### Crystals that contain oxygen: refractive index, minimum optical phonon frequency, birefringence and density

The table covers 6 crystals that contain oxygen. Each row gives the refractive index, minimum optical phonon frequency, birefringence and density as calculated with PBE in VASP 6.6.1.

```
crystal           structure  long-wavelength refractive index  min. optical phonon at Γ (cm⁻¹)  birefringence, extraordinary less ordinary index  density (g/cm³)
KClO3                   R3m                             1.516                               68                                            -0.121            2.264
K3Cr2AgO8             P-3m1                             1.889                               14                                            -0.075            3.239
LaClO                P4/nmm                             2.073                              101                                            -0.062            5.307
CaHfAl2O6               R32                             2.081                             -201                                            -0.011            6.082
HfGeO3     cubic perovskite                             2.859                             -222                                             0.000            7.232
Ba2ZrO4              I4/mmm                             2.118                               78                                             0.028            5.867
```

There is a tendency for the refractive index to be higher where the density is higher. Compare CaHfAl2O6 with Ba2ZrO4: at 6.082 g/cm³ against 5.867 g/cm³, the density of CaHfAl2O6 is higher, while its refractive index of 2.081 is lower than the 2.118 of Ba2ZrO4. Of all entries, HfGeO3 has the highest density (7.232 g/cm³), while the density of KClO3 is lowest (2.264 g/cm³). In the phonon table, a negative frequency stands for an imaginary one. Any imaginary mode means the structure is not stable in this form.